Using PBEsol in the unnamed code, we calculated the electron–phonon coupling constant, maximum zone-centre phonon frequency without LO shift, lattice parameter b and transverse speed of sound of 7 crystals of space group Imm2 that contain nitrogen, and the results are listed below. These results do not show which of the crystals can be made, and some of them have only ever existed on paper.

| crystal | electron–phonon coupling λ | max. phonon at Γ, no LO shift (cm⁻¹) | b (Å) | transverse speed of sound (km/s) |
|---|---|---|---|---|
| Ti2RuMoN2 | 0.31 | 630.1 | 4.1826 | 4.024 |
| ZrHfTiN3 | 0.79 | 579.6 | 4.4405 | 4.292 |
| ZrHf2CN2 | 0.51 | 611.4 | 4.5520 | 3.998 |
| VMoN2 | 0.36 | 642.6 | 5.4351 | 5.552 |
| VWN2 | 0.39 | 653.5 | 5.4653 | 4.606 |
| NbMoN2 | 0.49 | 581.4 | 5.6618 | 4.973 |
| TaMoN2 | 0.53 | 585.8 | 5.6755 | 4.263 |

There is a general tendency for the electron–phonon coupling constant to be smaller in crystals whose maximum zone-centre phonon frequency without LO shift is higher. Exceptions exist. Take VWN2: its maximum zone-centre phonon frequency without LO shift, 653.5 cm⁻¹, is higher than that of Ti2RuMoN2, 630.1 cm⁻¹. Yet its electron–phonon coupling constant, 0.39, is larger than that of Ti2RuMoN2, 0.31. The 4 crystals that contain molybdenum have a mean electron–phonon coupling constant of 0.42. The rest average 0.56. In the series VMoN2 0.36, NbMoN2 0.49, TaMoN2 0.53, only one element changes, moving down its group, and the electron–phonon coupling constant rises at every step. At the top end of the electron–phonon coupling constant range sits ZrHfTiN3 with 0.79, and at the bottom end sits Ti2RuMoN2 with 0.31.